The mean nearest-neighbour distance and band gap of crystals of space group Cm

Here are 19 crystals of space group Cm with their mean nearest-neighbour distance and band gap. None of these numbers were measured. They come from PBEsol calculations run in VASP. The mean atomic mass is not a calculated result. It follows directly from each formula.

| crystal | mean atomic mass (u) | mean nearest-neighbour distance (Å) | band gap (eV) |
|---|---|---|---|
| Mg2Al3InO8 | 27 | 1.909 | 2.96 |
| LaLuTaAsO8 | 58 | 1.941 | 2.55 |
| HfSi2Ge4SnO16 | 37 | 1.866 | 2.08 |
| Mg5HgSe5S | 62 | 2.540 | 1.53 |
| Mg2ZnPbTe4 | 104 | 2.732 | 1.06 |
| ZnPbS2 | 84 | 2.408 | 0.99 |
| Na2CdSnSe3S | 68 | 2.556 | 0.82 |
| Ga5SbAs2P2 | 68 | 2.401 | 0.49 |
| Sc2Ge2Te3Se2 | 86 | 2.716 | 0.43 |
| Zr2Hf3C4N | 78 | 2.288 | 0.00 |
| Al2In3SbN4 | 58 | 2.074 | 0.00 |
| MnCuSO | 42 | 2.030 | 0.00 |
| HfSi3Ge2C2 | 54 | 2.067 | 0.00 |
| Zr4Te3SeS4 | 80 | 2.638 | 0.00 |
| CoPt6IrSi8 | 103 | 2.376 | 0.00 |
| TaW2CN2 | 98 | 2.178 | 0.00 |
| Ga2SbN | 69 | 2.144 | 0.00 |
| Mg2ZnCd2CuO6 | 42 | 1.998 | 0.00 |
| FeCoPd4 | 90 | 2.586 | 0.00 |

- In most cases, the crystal with the larger mean nearest-neighbour distance also has the higher mean atomic mass.
- The tendency does not hold for Na2CdSnSe3S and TaW2CN2. With 2.556 Å against 2.178 Å, Na2CdSnSe3S has the larger mean nearest-neighbour distance, but with 68 u against 98 u, its mean atomic mass is lower.
- Mg2Al3InO8 and LaLuTaAsO8 have nearly the same mean nearest-neighbour distance, 1.909 Å and 1.941 Å. Their mean atomic mass differs clearly, though: 27 u against 58 u.
- The mean nearest-neighbour distance ranges from 1.866 Å for HfSi2Ge4SnO16 up to 2.732 Å for Mg2ZnPbTe4.